Calculated with PBE in GPAW 26.7.0, the mean nearest-neighbour distance and formation energy of 9 crystals that contain tungsten are set out below.

| crystal | mean nearest-neighbour distance (Å) | formation energy (eV/atom) |
|---|---|---|
| Ta2PtWGe4 (Pm) | 2.590 | 0.0589 |
| W5Mo (Cmmm) | 2.751 | -0.0023 |
| AlFe2W (I4/mmm) | 2.548 | -0.2197 |
| CoPtW2P2 (Pmn2_1) | 2.258 | -0.2323 |
| Ta3W3C4 (P3m1) | 2.165 | -0.2519 |
| TaW2N3 (P-62c) | 2.210 | -0.4396 |
| Ta3WSi2 (C2) | 2.579 | -0.4452 |
| TiWC2 (R-3m) | 2.172 | -0.4862 |
| Ru3WO8 (P2/m) | 1.944 | -1.2727 |

There is a general tendency for a larger mean nearest-neighbour distance to be accompanied by a higher formation energy. One departure from the tendency involves Ta3WSi2 and CoPtW2P2. Although Ta3WSi2 has the larger mean nearest-neighbour distance of the two, at 2.579 Å against 2.258 Å, its formation energy of -0.4452 eV/atom is lower than the -0.2323 eV/atom of CoPtW2P2. The highest formation energy in the table belongs to Ta2PtWGe4, at 0.0589 eV/atom, and the lowest to Ru3WO8, at -1.2727 eV/atom.